### Worked example: the ionisation energy and minimum direct gap of films that contain gallium

We begin with a table of 11 films that contain gallium. It shows the ionisation energy and minimum direct gap of each crystal, calculated in VASP with PBEsol.

| crystal | crystal structure | film | ionisation energy (eV) | minimum direct gap (eV) |
|---|---|---|---|---|
| SrAlGaSe4(101) | P4/nbm | 4.8 Å | 5.56 | 2.5 |
| GaAl3N4(11-20) | P3m1 | 4.7 Å | 5.46 | 1.8 |
| GaN(110) | zinc blende | 9.5 Å | 5.83 | 1.7 |
| Ga2InSbP2(11-20) | P3m1 | 8.1 Å | 4.87 | 1.1 |
| GaAlAs2(100) | Pmn2_1 | 8.0 Å | 5.19 | 1.0 |
| AlGaSe3(010) | Cm | 5.7 Å | 5.36 | 0.9 |
| Ga2InP3(010) | Imm2 | 5.9 Å | 5.35 | 0.8 |
| GaSbP2(010) | Ima2 | 9.6 Å | 4.55 | 0.8 |
| AlGa2As2P(100) | I-4m2 | 5.9 Å | 5.22 | 0.6 |
| Ga3AlAs4(11-20) | R3m | 6.0 Å | 5.11 | 0.4 |
| AlGaPN(11-20) | R3m | 8.6 Å | 4.69 | 0.4 |

In most cases, a crystal whose ionisation energy is higher also has a minimum direct gap that is larger. Not every crystal fits this picture. For Ga2InP3(010) the ionisation energy is 5.35 eV, which is higher than the 4.87 eV of Ga2InSbP2(11-20), but for Ga2InSbP2(11-20) the minimum direct gap is 1.1 eV, and that of Ga2InP3(010), 0.8 eV, is smaller. Another exception is found when Ga3AlAs4(11-20) is compared with GaSbP2(010). The ionisation energy of Ga3AlAs4(11-20) is higher, at 5.11 eV compared with 4.55 eV for GaSbP2(010), but its minimum direct gap of 0.4 eV is smaller than the value of 0.8 eV for GaSbP2(010).